### Point defects in crystals that contain tellurium: calculated density of states near the Fermi level and maximum shift of a host atom

The density of states near the Fermi level and maximum shift of a host atom of 7 point defects in crystals that contain tellurium were calculated with PBE+D3(BJ) in GPAW, and the results are collected in the following table.

| crystal | crystal structure | defect | DOS within 0.4 eV of the Fermi level (states/eV per atom) | max. shift of a host atom (Å) |
|---|---|---|---|---|
| NbTeSe | P3m1 | Nb interstitial, cell of 37 atoms | 0.563 | 0.18 |
| HfTeS | P-6m2 | Te-on-S antisite, cell of 24 atoms | 0.545 | 0.16 |
| TiTeS | P3m1 | Te-on-S antisite, cell of 27 atoms | 0.448 | 0.10 |
| Zr2TeSeS2 | P3m1 | S-on-Te antisite, cell of 24 atoms | 0.423 | 0.25 |
| ZrTeSe | P3m1 | Zr vacancy, cell of 26 atoms | 0.376 | 0.09 |
| HfTe2 | CdI2 type | Hf interstitial, +1.2% biaxial strain in the (0001) plane, cell of 28 atoms | 0.356 | 0.13 |
| GaTe | P6_3/mmc | Ga vacancy, cell of 31 atoms | 0.134 | 1.23 |

The density of states near the Fermi level is highest for the Nb interstitial in NbTeSe, at 0.563 states/eV per atom, and lowest for the Ga vacancy in GaTe, at 0.134 states/eV per atom. In this set of crystals, knowing the maximum shift of a host atom tells us little about the density of states near the Fermi level.